Calculations with PBE+D3(BJ) in VASP provide the gap between filled and empty levels and maximum shift of a host atom of the 12 point defects in crystals that contain arsenic compiled below.

```
crystal	crystal structure	defect	gap between filled and empty levels (eV)	max. shift of a host atom (Å)
Al3SbAs2	P3m1	Al vacancy (next to 4 As), cell of 23 atoms	0.00	0.236
AlGaSbAs	R3m	Al-on-Ga antisite, cell of 28 atoms	0.00	0.019
Be2SiGeAs4	I-4	Si-on-Be antisite (site 2 of 2), cell of 40 atoms	0.00	0.132
HfAsI	P3m1	Hf interstitial, −1% biaxial strain in the (0001) plane, cell of 28 atoms	0.00	0.197
NaBiAsBr	R3m	As vacancy, cell of 27 atoms	0.00	0.238
Sb3AsTe3Se3	Cm	Te-on-Se antisite (next to 3 As and 3 Sb), cell of 30 atoms	0.10	0.092
Sb2As2Te3Se3	R3m	Te vacancy (site 2 of 3), cell of 29 atoms	0.27	0.308
As2Se3	C2/m	Se vacancy (site 3 of 3), cell of 29 atoms	0.46	0.360
As2S3	C2/m	S vacancy (site 3 of 3), cell of 29 atoms	0.74	0.343
AlAs	wurtzite	As-on-Al antisite, cell of 36 atoms	0.75	0.137
Si3As2O9	P6_3/m	O vacancy (next to 1 As and 1 Si), cell of 27 atoms	3.58	0.403
Al2AsPO8	P222	O vacancy (next to 1 Al and 1 As), cell of 23 atoms	3.61	1.551
```

For the majority of entries, a larger maximum shift of a host atom is accompanied by a larger gap between filled and empty levels. The tendency does not hold for the Al vacancy in Al3SbAs2 relative to the Te-on-Se antisite in Sb3AsTe3Se3: with 0.236 Å against 0.092 Å, the Al vacancy in Al3SbAs2 has the larger maximum shift of a host atom, but its gap between filled and empty levels of 0.00 eV is smaller than that of the Te-on-Se antisite in Sb3AsTe3Se3, 0.10 eV. The As vacancy in NaBiAsBr and the As-on-Al antisite in AlAs do not follow the tendency either. The maximum shift of a host atom of the As vacancy in NaBiAsBr (0.238 Å) is larger than that of the As-on-Al antisite in AlAs (0.137 Å), and the gap between filled and empty levels of the As vacancy in NaBiAsBr (0.00 eV) is nevertheless smaller than that of the As-on-Al antisite in AlAs (0.75 eV).